Calculated formation energies for crystals that contain nitrogen

The formation energies tabulated here were calculated for 18 crystals that contain nitrogen. The calculations used PBEsol and were run in Quantum ESPRESSO. The column for mean atomic mass follows from each formula alone and is independent of the calculations.

| crystal | structure | formation energy (eV/atom) | mean atomic mass (u) |
|---|---|---|---|
| ZrHf2N2 | P2/m | −1.62 | 95.24 |
| Ta7CrN8 | P-3m1 | −1.08 | 89.42 |
| ZrHf4N5 | Immm | −1.96 | 87.52 |
| Ta2Nb2VMoN6 | P-6 | −1.14 | 64.89 |
| Ta2Nb2V2C5N | Pm | −0.24 | 60.30 |
| Nb2MoN3 | I4/mmm | −0.90 | 53.96 |
| ZnSnN2 | P3m1 | 0.03 | 53.03 |
| AlGa7Sb2N6 | Pm | −0.20 | 52.66 |
| Y4AlGaIn4N10 | P2/m | −0.78 | 52.58 |
| Ga6P5N | Cm | −0.23 | 48.93 |
| AlGaIn2N4 | P1 | −0.45 | 47.80 |
| Ga3P2N | Imm2 | −0.35 | 47.52 |
| YScN2 | C2/m | −1.92 | 40.47 |
| YSc2GaN4 | I-4m2 | −1.43 | 38.07 |
| YScAlN3 | C2/m | −1.56 | 33.81 |
| YScAl2N4 | Pmmm | −1.35 | 30.48 |
| Al2GaN3 | Pm | −1.18 | 27.62 |
| MgCN2 | R-3m | −0.68 | 16.08 |

The formation energy ranges from −1.96 eV/atom for ZrHf4N5 up to 0.03 eV/atom for ZnSnN2. There is no evident trend linking the mean atomic mass to the formation energy across these entries. The 4 crystals that contain scandium have a mean formation energy of −1.56 eV/atom, against −0.77 eV/atom for the rest.